Table of maximum gap near the Fermi level and distance to the site's neighbours for tin-doped crystals

The table below lists maximum gap near the Fermi level and distance to the site's neighbours for 10 tin-doped crystals. These are calculated values, obtained with PBEsol using the unnamed plane-wave code.

```
crystal,crystal structure,defect,max. gap near the Fermi level (eV),mean distance to neighbours (Å)
Ba3Nb2O8,R-3m,"Sn-doped, cell of 26 atoms",3.69,1.953
ZrO2,P4_2/nmc,"Sn-doped, cell of 48 atoms",4.04,2.013
NbGaO4,C2/m,"Sn-doped, cell of 36 atoms",3.48,2.058
ScFeBi2O6,R3,"Sn-doped, cell of 40 atoms",1.04,2.072
LiNbO3,R-3,"Sn-doped, cell of 40 atoms",3.67,2.078
ScAlGa2O6,R3,"Sn-doped, cell of 40 atoms",3.18,2.130
AlBO3,R-3c,"Sn-doped, cell of 40 atoms",3.08,2.187
CrClO,–,"Sn-doped, sheet, cell of 24 atoms",0.64,2.268
InSe,–,"Sn-doped, sheet, cell of 32 atoms",0.97,2.776
Sb4Te2SeS3,–,"Sn-doped, sheet, cell of 40 atoms",0.35,2.888
```

The largest distance to the site's neighbours in the table belongs to Sn-doped Sb4Te2SeS3 (2.888 Å), and the smallest to Sn-doped Ba3Nb2O8 (1.953 Å). In most cases, a crystal whose maximum gap near the Fermi level is larger has a distance to the site's neighbours that is smaller. An example that does not fit is Sn-doped ScAlGa2O6 against Sn-doped ScFeBi2O6: 3.18 eV against 1.04 eV in maximum gap near the Fermi level, but 2.130 Å against 2.072 Å in distance to the site's neighbours, so the distance to the site's neighbours of Sn-doped ScAlGa2O6 is larger. If you take only the 3 crystals that contain niobium, their mean distance to the site's neighbours is 2.030 Å. For the others it is 2.333 Å.